# Calculated density of states near the Fermi level, volume per atom and formation energy, crystals of three elements

This entry records the density of states near the Fermi level, volume per atom and formation energy of 9 crystals of three elements. The values came from LDA calculations run in Quantum ESPRESSO 7.5. The mean atomic mass in the table was not calculated in these runs. It follows from the formula.

```
crystal,structure,DOS within 0.2 eV of the Fermi level (states/eV per atom),mean atomic mass (u),volume per atom (Å³),formation energy (eV/atom)
TiNiSi4,P4/mmm,0.349,36,14.1,-0.4511
CoNiSi4,R-3m,0.171,38,12.4,-0.5697
VCoS4,Cmmm,0.625,40,15.3,-0.6931
TiMoN2,Pmm2,0.086,43,9.4,-1.5193
LiPbH3,cubic perovskite,0.156,43,10.0,0.0568
Co2NiSi3,P4/mmm,0.652,43,10.3,-0.4856
Pd3PbS4,Pmmm,0.375,82,20.4,-0.3611
PdPtSi,half-Heusler,0.448,110,14.8,-0.7243
InPt5Si,P4/mmm,0.439,160,15.3,-0.5544
```

Across these crystals, the formation energy showed no clear dependence on the volume per atom. Of the crystals in the table, LiPbH3 had the highest formation energy (0.0568 eV/atom) and TiMoN2 the lowest formation energy (-1.5193 eV/atom).